For 10 crystals of space group P-62m, the table gives volume per atom and density of states near the Fermi level. The values come from PBE calculations that I run in GPAW.

| crystal | volume per atom (Å³) | DOS within 0.2 eV of the Fermi level (states/eV per atom) |
|---|---|---|
| TiCrB | 11.04 | 0.78 |
| TaC | 12.24 | 0.63 |
| NbRuB | 12.32 | 0.65 |
| Hf3Co3Si2Ge | 14.82 | 0.63 |
| TaPdGe | 16.10 | 0.82 |
| ZrZnP | 16.20 | 0.57 |
| Ti6Sn2B | 16.94 | 0.66 |
| Mg2Zn | 19.63 | 0.36 |
| TaAs | 20.29 | 0.38 |
| LuPtSn | 21.24 | 0.35 |

Crystals with a higher density of states near the Fermi level mostly have a smaller volume per atom, though not without exception. TaPdGe and TaC go against this: TaPdGe has the higher density of states near the Fermi level (0.82 states/eV per atom against 0.63 states/eV per atom), yet its volume per atom is larger, 16.10 Å³ against 12.24 Å³. One more counterexample involves Hf3Co3Si2Ge and Ti6Sn2B. For Hf3Co3Si2Ge the density of states near the Fermi level is 0.63 states/eV per atom, and for Ti6Sn2B it is 0.66 states/eV per atom, so Ti6Sn2B has the higher density of states near the Fermi level, but the volume per atom of Ti6Sn2B (16.94 Å³) is larger than that of Hf3Co3Si2Ge (14.82 Å³). Averaged over the crystals that contain boron, 3 in all, the volume per atom is 13.43 Å³. For the rest it is 17.22 Å³.